### Films that contain silicon and their mean nearest-neighbour distance, work function and surface energy

Listed here are 13 films that contain silicon with their mean nearest-neighbour distance, work function and surface energy. The values come from calculations with PBEsol, run in VASP 6.6.1.

| crystal | crystal structure | film | mean nearest-neighbour distance (Å) | work function (eV) | surface energy (J/m²) |
|---|---|---|---|---|---|
| SiSn(11-20) | NiAs type | 3.8 Å | 2.724 | 4.8 | 0.64 |
| W2MoSi6(110) | I4/mmm | 9.1 Å | 2.523 | 4.4 | 2.50 |
| HfSi(010) | Pnma | 7.5 Å | 2.523 | 3.7 | 2.12 |
| TiSiGe(001) | P2/c | 4.2 Å | 2.484 | 3.9 | 1.95 |
| PdSi(010) | Pnma | 5.1 Å | 2.383 | 4.7 | 1.53 |
| CoRuSi2(110) | P4/mmm | 6.1 Å | 2.376 | 5.0 | 1.44 |
| Pt2Si(010) | Pnma | 3.6 Å | 2.375 | 5.2 | 1.70 |
| CoIrSiGe(001) | P2_1 | 4.7 Å | 2.369 | 4.7 | 1.45 |
| CoPtSiGe(110) | P4mm | 9.3 Å | 2.353 | 5.0 | 1.01 |
| Ti2Ni2SiGe(010) | P2_1/m | 3.7 Å | 2.345 | 4.5 | 2.32 |
| NiSi(010) | Pmmn | 13.1 Å | 2.313 | 4.9 | 1.92 |
| CoNi2Si6(100) | Immm | 3.8 Å | 2.287 | 4.6 | 1.65 |
| NbSiC2(11-20) | P6_3mc | 4.8 Å | 1.878 | 4.1 | 1.85 |

- A larger work function goes, on the whole, with a lower surface energy.
- Against the trend, Pt2Si(010) combines a larger work function than SiSn(11-20) (5.2 eV versus 4.8 eV) with a higher surface energy (1.70 J/m² versus 0.64 J/m²).
- Among the 4 crystals that contain cobalt, the surface energy averages 1.39 J/m². The remaining crystals average 1.84 J/m².